### Calculated distance to the site's neighbours and maximum gap near the Fermi level of zinc-doped crystals

The values below are distance to the site's neighbours and maximum gap near the Fermi level of 9 zinc-doped crystals, computed with PBEsol as implemented in GPAW.

| crystal | crystal structure | defect | mean distance to neighbours (Å) | max. gap near the Fermi level (eV) |
|---|---|---|---|---|
| CsLi2Cl3 | Cmcm | Zn-doped, cell of 24 atoms | 2.5632 | 3.061 |
| GaS | – | Zn-doped, sheet, cell of 36 atoms | 2.3539 | 1.836 |
| AlBP2 | – | Zn-doped, sheet, cell of 32 atoms | 2.2142 | 1.320 |
| GaCuI4 | I-4 | Zn-doped, cell of 30 atoms | 2.6158 | 1.313 |
| AlP | I-4m2 | Zn-doped, −2% biaxial strain in the (001) plane, cell of 32 atoms | 2.3367 | 1.220 |
| Al3Ga4As7 | C2 | Zn-doped, cell of 28 atoms | 2.4315 | 1.002 |
| AlCuGeSe4 | I-4 | Zn-doped, cell of 35 atoms | 2.4409 | 0.939 |
| MgRh2O4 | spinel | Zn-doped, cell of 28 atoms | 2.0006 | 0.743 |
| Al4Sb3As | P-43m | Zn-doped, cell of 32 atoms | 2.5693 | 0.708 |

In this table, distance to the site's neighbours and maximum gap near the Fermi level show no clear relation.